# Computed density and volume per atom of crystals of three elements

The density and volume per atom of 13 crystals of three elements were calculated with PET-OMat-S+D3(BJ) in UPET 0.3.1 and are listed below. The column of mean atomic mass is derived from the formula alone.

| crystal | mean atomic mass (u) | density (g/cm³) | volume per atom (Å³) |
|---|---|---|---|
| VPO5 (C2/c) | 23 | 3.38 | 11.369 |
| InH3O3 (P2_1/c) | 24 | 4.13 | 9.522 |
| AlPS4 (I222) | 31 | 2.19 | 23.555 |
| Si3SnC4 (P-43m) | 31 | 4.52 | 11.533 |
| AlIn3N4 (P-43m) | 53 | 6.24 | 14.227 |
| AlIn3P4 (P3m1) | 62 | 4.26 | 24.141 |
| ZrHfS4 (P2/m) | 66 | 5.08 | 21.663 |
| MoSeS (P-6m2) | 69 | 6.18 | 18.545 |
| Sm2Hf2O7 (Fd-3m) | 70 | 8.65 | 13.436 |
| Ga3Sb2P (Imm2) | 81 | 5.22 | 25.628 |
| ZnCdSe2 (Pmc2_1) | 84 | 5.46 | 25.545 |
| ZrHfSe4 (P2/m) | 98 | 6.66 | 24.323 |
| CeRhAs (Pnma) | 106 | 9.20 | 19.120 |

CeRhAs has the highest density in the table, 9.20 g/cm³, and AlPS4 the lowest, 2.19 g/cm³. Crystals with a higher mean atomic mass mostly have a higher density as well. Counterexample: Ga3Sb2P and AlIn3N4. Mean atomic mass: 81 u and 53 u. Density: 5.22 g/cm³ and 6.24 g/cm³. So Ga3Sb2P has the higher mean atomic mass and yet the lower density. Although the atoms of Ga3Sb2P are heavier than those of AlIn3N4, Ga3Sb2P is less dense. Its volume per atom is 25.628 Å³, compared with 14.227 Å³ for AlIn3N4, and this difference more than compensates for the greater mass. Average density of the 4 crystals that contain phosphorus: 3.76 g/cm³. Of the others: 6.24 g/cm³.